The table below lists the net spin moment per atom and density of 7 crystals that contain cobalt, calculated with AM05 in Quantum ESPRESSO.

| crystal | net moment per atom (μB) | density (g/cm³) |
|---|---|---|
| CoW3 (Fm-3m) | 0.35 | 17.567 |
| CoPt (CsCl type) | 1.15 | 16.233 |
| Fe2CoPd (P4/mmm) | 1.87 | 9.537 |
| FeCoNi2 (P-3m1) | 1.36 | 9.189 |
| FeCo3 (Cu3Au type) | 1.85 | 9.145 |
| FeCo (CsCl type) | 2.25 | 8.749 |
| Li2HfCoP2 (P-4m2) | 0.08 | 5.540 |

Among these crystals, Li2HfCoP2 has the lowest density (5.540 g/cm³) and CoW3 the highest (17.567 g/cm³). Knowing the net spin moment per atom of a crystal here tells you little about its density. Mean density: 9.155 g/cm³ for the 4 crystals that contain iron, 13.113 g/cm³ for all others.